Below are rSCAN values of volume per atom, elastic constant C11, bulk modulus and shear modulus for 8 crystals with the rock-salt structure, all calculated with GPAW 26.7.0.

| crystal | volume per atom (Å³) | C11 (GPa) | bulk modulus (GPa) | shear modulus (GPa) |
|---|---|---|---|---|
| AlN | 8.2 | 475 | 280 | 241 |
| BaO | 21.5 | 137 | 76 | 39 |
| PbSe | 29.4 | 128 | 52 | 30 |
| BaSe | 36.9 | 89 | 39 | 23 |
| BaTe | 44.3 | 72 | 30 | 18 |
| TlCl | 32.9 | 50 | 23 | 7 |
| TlBr | 37.0 | 45 | 20 | 6 |
| TlI | 43.6 | 40 | 16 | 6 |

In most cases, the higher the bulk modulus, the smaller the volume per atom. Exceptions exist. One is BaTe, whose bulk modulus of 30 GPa is higher than the 20 GPa of TlBr, while its volume per atom of 44.3 Å³ is larger than the 37.0 Å³ of TlBr.